The table below gives the distance to the site's neighbours and change in volume per atom of 7 point defects in crystals that contain indium, calculated with SevenNet-l3i5 in SevenNet.

```
crystal    crystal structure                      defect  mean distance to neighbours (Å)  change in volume (%)
ScAlIn2O6                 R3  Pb-doped, cell of 40 atoms                             2.32                 1.720
GaInO3              P6_3/mmc  Hg-doped, cell of 40 atoms                             2.32                 0.987
Ga2InN3               P6_3mc                     5.56% C                             1.99                 0.329
Y2Sc2InN5                R3m  Sn-doped, cell of 40 atoms                             2.29                −0.006
GaInAs2                 P3m1  Al-doped, cell of 36 atoms                             2.53                −0.130
In5Sb2As3                 Cm                    6.67% Hg                             2.69                −0.351
In2TeC                   R3m                    7.14% Zn                             2.23                −0.357
```

As far as this table shows, the change in volume per atom gives no clear indication of the distance to the site's neighbours.